The following table lists 14 crystals of two elements together with their density of states near the Fermi level and formation energy, values that were obtained from LDA calculations carried out in ABINIT 10.8.3.

```
crystal               DOS within 0.2 eV of the Fermi level (states/eV per atom)  formation energy (eV/atom)
CO2 (fluorite)                                                            0.582                        1.95
AgRu3 (P4/mmm)                                                            1.250                        0.36
BiSb (zinc blende)                                                        0.506                        0.34
BeAl (CsCl type)                                                          0.328                        0.31
Al3Ag (P4/mmm)                                                            0.336                       −0.04
TaMo3 (Cmmm)                                                              0.473                       −0.08
Ta3Au (Pm-3n)                                                             1.338                       −0.10
V3Sn (Pm-3n)                                                              1.461                       −0.10
Au2Sn (I4/mmm)                                                            0.258                       −0.10
TiAl (P4/mmm)                                                             0.904                       −0.43
Mn2B (I4/mcm)                                                             0.765                       −0.50
NbC (rock salt)                                                           0.357                       −0.64
Pd2Si (antifluorite)                                                      0.568                       −0.66
NbN (WC type)                                                             0.123                       −1.58
```

Within this set, CO2 has the highest formation energy, at 1.95 eV/atom, whereas NbN has the lowest formation energy, at −1.58 eV/atom. The density of states near the Fermi level offers little guidance as to the formation energy here, since the two show no clear connection across the table.